## Calculated volume per atom and lattice parameter c for crystals of space group P4_12_12 that contain oxygen

The values below were calculated, not measured. They cover volume per atom and lattice parameter c for 6 crystals of space group P4_12_12 that contain oxygen and were obtained with SevenNet-l3i5 in SevenNet 0.13.0.

| crystal | volume per atom (Å³) | c (Å) |
|---|---|---|
| LiGaO2 | 11.674 | 6.461 |
| SiO2 | 15.409 | 7.124 |
| SeO2 | 16.157 | 7.199 |
| GeO2 | 15.807 | 7.280 |
| TeO2 | 15.703 | 7.619 |
| LiAlO2 | 10.809 | 6.322 |

A tendency showed between lattice parameter c and volume per atom: the two mostly rose together. Against this tendency, TeO2 had a larger lattice parameter c than SeO2 (7.619 Å and 7.199 Å) but a smaller volume per atom (15.703 Å³ and 16.157 Å³). The volume per atom ranged from 10.809 Å³ for LiAlO2 to 16.157 Å³ for SeO2.